Computed maximum atomic spin moment and gap between filled and empty levels of point defects in crystals that contain tantalum

The table lists 7 point defects in crystals that contain tantalum with their maximum atomic spin moment and gap between filled and empty levels. All values were calculated with PBEsol in Quantum ESPRESSO.

| crystal | crystal structure | defect | max. spin moment of an atom (μB) | gap between filled and empty levels (eV) |
|---|---|---|---|---|
| Ta2O5 | Cmmm | 5% N | 0.56 | 0.617 |
| ScTaO4 | Pc | Ta vacancy, cell of 23 atoms | 0.54 | 0.611 |
| LiTaO3 | R3c | Ba-doped, cell of 40 atoms | 0.49 | 0.481 |
| Ba2TaGaO6 | Fm-3m | In-doped, cell of 40 atoms | 0.36 | 0.000 |
| YTaO4 | P2/c | Ta interstitial, cell of 25 atoms | 0.18 | 0.037 |
| Sc2TaNbO8 | P2 | Cd-doped, cell of 24 atoms | 0.16 | 0.000 |
| ScTaSi2O8 | I-4m2 | Sb-doped, cell of 36 atoms | 0.13 | 0.080 |

- Among these crystals, the maximum atomic spin moment of Ta2O5 with 5% N is largest, namely 0.56 μB. That of Sb-doped ScTaSi2O8 is smallest, namely 0.13 μB.
- Crystals with a larger maximum atomic spin moment tend to have a larger gap between filled and empty levels as well. The rule is not strict.
- In-doped Ba2TaGaO6 is an exception. Its maximum atomic spin moment is larger than that of Sb-doped ScTaSi2O8 (0.36 μB against 0.13 μB). Yet its gap between filled and empty levels, 0.000 eV, is smaller than that of Sb-doped ScTaSi2O8, 0.080 eV.